Crystals of space group I-4 that contain phosphorus: effective hole mass and lattice parameter a

The table lists effective hole mass and lattice parameter a for 8 crystals of space group I-4 that contain phosphorus. All values were calculated with LDA in CP2K 2026.2.

| crystal | hole mass (mₑ) | a (Å) |
|---|---|---|
| MgCdGe2P4 | 0.239 | 5.69 |
| MgCdSn2P4 | 0.200 | 5.84 |
| MgZnSiGeP4 | 0.328 | 5.49 |
| Ga4Sb2AsP | 0.080 | 5.79 |
| Ga4SbAsP2 | 0.121 | 5.62 |
| Zn2GaPN4 | 0.968 | 4.43 |
| Zn2GePbP4 | 0.130 | 5.50 |
| Zn2SiGeP4 | 0.268 | 5.35 |

The lattice parameter a ranges from 4.43 Å for Zn2GaPN4 to 5.84 Å for MgCdSn2P4. As a rule, the lattice parameter a is smaller in crystals whose effective hole mass is larger. MgCdGe2P4 and Zn2GePbP4 are an example of an exception. Although the effective hole mass of MgCdGe2P4 is larger, at 0.239 mₑ against 0.130 mₑ, its lattice parameter a is larger, at 5.69 Å against 5.50 Å. Averaged over the 4 crystals that contain zinc, the lattice parameter a is 5.19 Å. Averaged over the others, it is 5.74 Å.

Whether each crystal can be made is not determined by calculations of this kind. Some are known only on paper.